Calculated elastic constant C33 and elastic constant C44 of crystals of space group R-3m

We calculated the elastic constant C33 and elastic constant C44 of 14 crystals of space group R-3m with PET-OMat-S, using UPET, and collect the results here. Unlike the other columns, the mean atomic mass is taken from the formula rather than calculated.

| crystal | mean atomic mass (u) | C33 (GPa) | C44 (GPa) |
|---|---|---|---|
| Si5PbN8 | 32.8 | 412.1 | 177.1 |
| CoMoSi4 | 44.5 | 322.7 | 116.2 |
| Al2AsP | 40.0 | 156.1 | 55.6 |
| CoCu3 | 62.4 | 265.0 | 48.5 |
| Sc4Te3 | 80.4 | 85.9 | 40.5 |
| TiCu | 55.7 | 214.8 | 35.4 |
| Fe2PI | 67.4 | 90.0 | 31.1 |
| AlNi2Cu4Pt | 74.2 | 304.1 | 28.9 |
| Al4CdPt | 69.2 | 118.9 | 28.7 |
| InBiTe2 | 144.8 | 32.8 | 24.6 |
| ZnSnS2 | 62.1 | 107.0 | 22.2 |
| LaY | 113.9 | 61.9 | 21.4 |
| Co3Ag3Sn2 | 92.2 | 164.9 | 16.6 |
| Na4HgAs2 | 63.2 | 57.7 | 6.5 |

In this table, Si5PbN8 has the highest elastic constant C44, at 177.1 GPa, and Na4HgAs2 the lowest, at 6.5 GPa. In general, crystals with a higher mean atomic mass have a lower elastic constant C44, although the relation is only approximate. Compare Sc4Te3 and ZnSnS2. The mean atomic mass is higher for Sc4Te3 (80.4 u against 62.1 u), but the elastic constant C44 of Sc4Te3 is higher (40.5 GPa against 22.2 GPa), contrary to the trend.